Computed volume per atom, formation energy and density for crystals that contain nitrogen

Here are the volume per atom, formation energy and density of 7 crystals that contain nitrogen, as obtained from PBEsol calculations with ABINIT. Calculations of this kind do not show whether all of these crystals can be made, and some of them exist only on paper.

```
crystal     structure  volume per atom (Å³)  formation energy (eV/atom)  density (g/cm³)
YAl5N6           P3m1                 11.53                     −1.4065             3.70
AlGaPN         Pmn2_1                 15.15                     −0.4765             3.88
Al3InAs2N2      P-4m2                 16.40                     −0.5447             4.73
ScAl2InN4         R3m                 10.10                     −1.0694             5.55
Sr5CaBi2N2     I4/mmm                 26.82                     −0.9890             5.72
Hf3N4           Fd-3m                 12.97                     −1.7835            10.82
TaWN2           P-6m2                 10.33                     −0.8216            15.78
```

For this set, knowing the density tells you little about the formation energy.